## Longitudinal speed of sound, Poisson's ratio and Debye temperature of crystals that contain vanadium

The entries in the table are the longitudinal speed of sound, Poisson's ratio and Debye temperature of 15 crystals that contain vanadium, computed with CHGNet 0.3.0 in the chgnet package. No calculation enters the mean atomic mass. It follows from the formula of each crystal. Calculations of this kind cannot tell us whether all of these crystals can actually be made, and some of them exist only on paper.

| crystal | structure | mean atomic mass (u) | longitudinal speed of sound (km/s) | Poisson's ratio | elastic Debye temperature (K) |
|---|---|---|---|---|---|
| TaV3O10 | P1 | 35.27 | 4.66 | 0.26 | 389 |
| CsK2ScV2O8 | P-3m1 | 34.71 | 4.69 | 0.28 | 334 |
| Sr2VGaO6 | Fm-3m | 39.19 | 6.36 | 0.30 | 493 |
| Ca2VGaO6 | P2_1/c | 29.68 | 7.32 | 0.31 | 571 |
| NaMgVO4 | Cmcm | 23.18 | 6.42 | 0.32 | 474 |
| VSn3O8 | Immm | 44.59 | 5.94 | 0.36 | 411 |
| TaNbVMoO8 | Cmm2 | 45.73 | 5.71 | 0.36 | 392 |
| TiVO4 | Pmmm | 27.13 | 7.76 | 0.36 | 550 |
| TaNbV2O8 | P-1 | 41.98 | 6.40 | 0.36 | 438 |
| TaV3O8 | C2/m | 38.48 | 6.86 | 0.37 | 475 |
| VWO5 | Pmn2_1 | 44.97 | 5.36 | 0.37 | 345 |
| Na2VOsO6 | R-3 | 38.31 | 5.36 | 0.38 | 359 |
| Ta3VO8 | P2/m | 60.15 | 4.78 | 0.39 | 300 |
| VFe | CsCl type | 53.39 | 5.92 | 0.44 | 296 |
| HfV | CsCl type | 114.72 | 4.20 | 0.44 | 174 |

There is a general tendency in the table for the longitudinal speed of sound to be higher when the Debye temperature is higher. The trend does not hold for TaV3O10 and VFe. With 389 K, TaV3O10 has the higher Debye temperature (against 296 K for VFe), but its longitudinal speed of sound is lower: 4.66 km/s against 5.92 km/s.